This table lists the formation energy and density of 11 crystals that contain lead, calculated with PBEsol in VASP.

\begin{tabular}{lrrr}
\hline
crystal & structure & formation energy (eV/atom) & density (g/cm³) \\
\hline
Ti2SnPb3O9 & Cmm2 & -2.107 & 8.372 \\
SnPbO3 & Pca2\_1 & -1.487 & 8.400 \\
ZnPbSe2 & P6\_3mc & -0.428 & 6.155 \\
ZrPtPb3Se7 & I4mm & -0.408 & 7.531 \\
Pb2P2S7 & C2 & -0.373 & 4.433 \\
HgSnPbS3 & I4mm & -0.340 & 7.345 \\
ZnHg2PbS4 & R3m & -0.318 & 6.492 \\
NaPb3 & P4/mmm & -0.128 & 9.397 \\
NiPdPb & P4/nmm & -0.034 & 12.206 \\
ZnBePb2As4 & I-42m & 0.018 & 6.622 \\
SiPbAs2 & R3m & 0.271 & 5.968 \\
\hline
\end{tabular}

Of the crystals listed, NiPdPb has the highest density (12.206 g/cm³) and Pb2P2S7 the lowest (4.433 g/cm³). The density does not follow the formation energy in any evident way within this set. The mean density is 6.090 g/cm³ for the 3 crystals that contain sulfur and 8.081 g/cm³ for the rest of the table.

The data set includes crystals that exist only on paper. Whether each of them can be made is not something these calculations reveal.